Table of elastic constant C12, mean nearest-neighbour distance, elastic constant C33 and minimum direct gap for crystals of space group P-62m

For 7 crystals of space group P-62m, the elastic constant C12, mean nearest-neighbour distance, elastic constant C33 and minimum direct gap were calculated with PBE using VASP 6.6.1, and the results are given below.

| crystal | C12 (GPa) | mean nearest-neighbour distance (Å) | C33 (GPa) | minimum direct gap (eV) |
|---|---|---|---|---|
| Mg4PI5 | 22.9 | 2.6871 | 45.9 | 1.35 |
| Lu3CuTe2S3 | 45.5 | 2.4817 | 50.4 | 1.54 |
| Sc3CuTe2S3 | 47.9 | 2.4229 | 54.7 | 1.23 |
| BaLiBi | 16.8 | 3.3403 | 55.2 | 0.48 |
| NaS | 19.6 | 2.5227 | 59.3 | 1.70 |
| Mg4PBr5 | 29.4 | 2.5798 | 65.1 | 2.05 |
| Mg4PCl5 | 35.4 | 2.5074 | 82.4 | 2.69 |

The highest elastic constant C33 in the table belongs to Mg4PCl5 (82.4 GPa), the lowest to Mg4PI5 (45.9 GPa). Most crystals with a larger minimum direct gap also show a higher elastic constant C33, although the pattern is not strict. Against this tendency, Mg4PI5 combines a larger minimum direct gap than BaLiBi (1.35 eV against 0.48 eV) with an elastic constant C33 that is lower (45.9 GPa against 55.2 GPa). Down one group, with everything else unchanged, the elastic constant C33 falls throughout: Mg4PCl5 82.4 GPa, Mg4PBr5 65.1 GPa, Mg4PI5 45.9 GPa.